### Crystals of space group I4/m that contain oxygen: band gap and effective electron mass

Calculated band gap and effective electron mass for 13 crystals of space group I4/m that contain oxygen. Method PBE, program SIESTA. Relaxation was done separately, with PBEsol. Note on mean atomic mass: derived from the formula only.

| crystal | band gap (eV) | electron mass (mₑ) | mean atomic mass (u) |
|---|---|---|---|
| ZrHfPb2O6 | 2.152 | 0.30 | 78.01 |
| HfSnPb2O6 | 2.356 | 0.31 | 80.76 |
| Lu2YAlO6 | 2.997 | 0.37 | 56.18 |
| Sr2HfSnO6 | 4.163 | 0.39 | 56.84 |
| HfSnO3 | 1.537 | 0.41 | 69.04 |
| HfGeO3 | 1.903 | 0.44 | 59.82 |
| Sr2ZrSnO6 | 4.001 | 0.50 | 48.12 |
| Lu2AlBiO6 | 1.424 | 0.56 | 68.19 |
| Sr2TiSnO6 | 3.007 | 0.60 | 43.78 |
| La2ScAlO6 | 3.540 | 0.68 | 44.58 |
| Sr2ZrTiO6 | 2.704 | 0.75 | 41.03 |
| Y2ScAlO6 | 3.410 | 0.81 | 34.57 |
| Ba2CaWO6 | 2.919 | 0.84 | 59.46 |

In most rows a higher mean atomic mass goes with a smaller effective electron mass. Lu2AlBiO6 vs Lu2YAlO6: the mean atomic mass of Lu2AlBiO6 is higher (68.19 u vs 56.18 u), its effective electron mass larger (0.56 mₑ vs 0.37 mₑ). Contrary to the trend. HfGeO3 and Ba2CaWO6: nearly equal mean atomic mass (59.82 u, 59.46 u), clearly different effective electron mass (0.44 mₑ, 0.84 mₑ).

Measured band gaps are usually larger than those from PBE.